Bulk modulus and elastic constant C11 of crystals that contain platinum

For 8 crystals that contain platinum we calculated the bulk modulus and elastic constant C11 with PBEsol, using SIESTA. The results are collected in the table below.

```
crystal                bulk modulus (GPa)  C11 (GPa)
CuPt3 (Cu3Au type)                 256.39        326
Pd3Pt (Cu3Au type)                 240.28        290
AuPt (R-3m)                        220.60        333
Pt3Pb (Cu3Au type)                 211.40        266
TiPtSi (half-Heusler)              178.43        247
Al4Ni3Pt (R3)                      175.69        278
HfPtSi (half-Heusler)              175.65        247
Li2Zn4PdPt (R-3m)                  127.36        218
```

The bulk modulus spans a range from 127.36 GPa for Li2Zn4PdPt up to 256.39 GPa for CuPt3. In most rows, a higher bulk modulus is paired with a higher elastic constant C11. Treat this as a tendency, not a rule. A counterexample: CuPt3 (bulk modulus 256.39 GPa, elastic constant C11 326 GPa) and AuPt (bulk modulus 220.60 GPa, elastic constant C11 333 GPa). The bulk modulus of CuPt3 is higher, yet its elastic constant C11 is lower.